Using PBE as implemented in SIESTA, we computed the band gaps of 11 crystals that contain lanthanum, and the table shows them side by side. These calculations start from structures that had already been relaxed with r2SCAN. No calculation is behind the mean atomic mass. The formula of each crystal determines it.

```
crystal                mean atomic mass (u)  band gap (eV)
LaGa2 (P6/mmm)                        92.79          0.000
LaAuSn (P6_3mc)                      151.53          0.000
La2AlBiO6 (P4/mmm)                    60.98          0.000
Ba2LaTaCu2O8 (P4/mmm)                 60.69          0.000
La2Sc2Ga2InN7 (Imm2)                  51.43          0.481
LaNbO4 (P-4m2)                        49.30          1.321
LaTaO4 (P2_1/c)                       63.98          3.444
LaLuY2O6 (Cm)                         58.77          3.955
LaY3O6 (P3m1)                         50.16          3.991
NaLaW2O8 (I-4)                        54.80          4.023
LaLuAl2O6 (R32)                       46.38          4.806
```

Sorting the table by band gap reveals a broad trend: crystals with a larger band gap mostly have a lower mean atomic mass. One pair that goes against it is NaLaW2O8 and LaNbO4. Although NaLaW2O8 has the larger band gap, 4.023 eV compared with 1.321 eV, its mean atomic mass of 54.80 u is higher than the 49.30 u of LaNbO4. Those that contain oxygen, 8 in all, reach a mean band gap of 2.692 eV, while the remaining crystals average 0.160 eV.

Band gaps calculated with PBE are usually smaller than measured ones.